## Calculated volume per atom and maximum atomic spin moment for crystals of three elements

For 11 crystals of three elements, we calculated the volume per atom and maximum atomic spin moment with PBE, using VASP. The results are collected in the following table. The mean atomic mass is taken from the formula of each crystal rather than from the calculations.

| crystal | volume per atom (Å³) | mean atomic mass (u) | max. spin moment of an atom (μB) |
|---|---|---|---|
| VCd7Ge (Cmmm) | 21.77 | 101 | 2.40 |
| CoAuC2 (Amm2) | 13.72 | 70 | 1.58 |
| Hf4Fe4Ge7 (I4/mmm) | 15.29 | 96 | 1.34 |
| Cr3PC (Cmcm) | 10.57 | 40 | 1.11 |
| Hf3VO8 (Cm) | 14.01 | 60 | 0.99 |
| Sc3Ni13B2 (P6/mmm) | 12.07 | 51 | 0.32 |
| Co6W6C (Fd-3m) | 12.39 | 113 | 0.27 |
| LaCoCu (Pnma) | 18.37 | 87 | 0.00 |
| Cd4Ni3Sn3 (Im-3m) | 19.66 | 98 | 0.00 |
| Lu4Ga12Ni (Im-3m) | 18.07 | 94 | 0.00 |
| La4Ni13C4 (Cmmm) | 13.77 | 65 | 0.00 |

There is no clear connection between the volume per atom and the maximum atomic spin moment of these crystals.